Listed here are the work function and mean nearest-neighbour distance of 10 films that contain titanium, each value calculated with r2SCAN in VASP 6.6.1.

```
crystal           crystal structure                    film  work function (eV)  mean nearest-neighbour distance (Å)
TiRu2Sn(110)                Heusler                   6.6 Å                4.35                                 2.62
Ti5Te2Se3(11-20)                  –  8 Å, Te at the surface                4.11                                 2.53
TiGaNi(10-10)                 P-62m                  11.6 Å                4.25                                 2.46
Ti2PdPtSi2(100)              Pmn2_1                   5.7 Å                4.53                                 2.45
TiMoC2(11-20)                  R-3m                   9.1 Å                3.98                                 2.10
TiTaCN(11-20)                   R3m                   9.2 Å                3.54                                 2.09
TiNbN2(001)                I4_1/amd                   6.4 Å                2.68                                 2.08
HfTi3N2(010)                   Amm2                  10.4 Å                3.62                                 2.08
Ti5VN6(100)                    C2/m                   6.3 Å                2.77                                 2.04
Ti2VN3(001)                  I4/mmm                   6.3 Å                2.89                                 2.03
```

- Of the crystals listed, TiRu2Sn(110) has the largest mean nearest-neighbour distance (2.62 Å) and Ti2VN3(001) the smallest mean nearest-neighbour distance (2.03 Å).
- Where the work function is larger, the mean nearest-neighbour distance tends to be larger too.
- The tendency does not hold for Ti2PdPtSi2(100) and Ti5Te2Se3(11-20). The work function of Ti2PdPtSi2(100) is larger (4.53 eV against 4.11 eV), but its mean nearest-neighbour distance (2.45 Å) is smaller than that of Ti5Te2Se3(11-20) (2.53 Å).
- The tendency likewise fails for Ti2VN3(001) and TiNbN2(001). With 2.89 eV, Ti2VN3(001) has the larger work function of the two (TiNbN2(001): 2.68 eV), and still its mean nearest-neighbour distance of 2.03 Å is smaller than the 2.08 Å of TiNbN2(001).